# Computed electron affinity, ionisation energy and minimum direct gap for films with (11-20) faces

We report here the electron affinity, ionisation energy and minimum direct gap of 8 films with (11-20) faces, as calculated at the PBE+D3(BJ) level in GPAW 26.7.0. The crystal structures used in these calculations had previously been relaxed with LDA.

| crystal | crystal structure | film | electron affinity (eV) | ionisation energy (eV) | minimum direct gap (eV) |
|---|---|---|---|---|---|
| SrAgAs(11-20) | P6_3/mmc | 8.9 Å | 3.32 | 3.6 | 0.3 |
| GaInBiAs(11-20) | P3m1 | 8.7 Å | 3.77 | 4.6 | 0.8 |
| SiGeSn2(11-20) | R3m | 8.4 Å, H-capped | 3.50 | 4.4 | 1.1 |
| RbLiO(11-20) | P6_3/mmc | 5.1 Å | 1.46 | 2.6 | 1.3 |
| GaInAsP(11-20) | R3m | 8.1 Å | 3.89 | 5.1 | 1.4 |
| AlInAsP(11-20) | R3m | 8.1 Å | 4.05 | 5.3 | 1.6 |
| ZnCdSe2(11-20) | R3m | 8.1 Å | 3.96 | 5.7 | 1.7 |
| GaAlP2(11-20) | P3m1 | 9.6 Å | 3.80 | 5.5 | 1.9 |

Broadly speaking, the ionisation energy follows the electron affinity: where one is larger, the other is usually higher. This tendency is not without exceptions. GaInAsP(11-20) has a larger electron affinity than GaAlP2(11-20) (3.89 eV against 3.80 eV), yet its ionisation energy is lower (5.1 eV against 5.5 eV). AlInAsP(11-20) shows the largest electron affinity (4.05 eV) and RbLiO(11-20) the smallest (1.46 eV).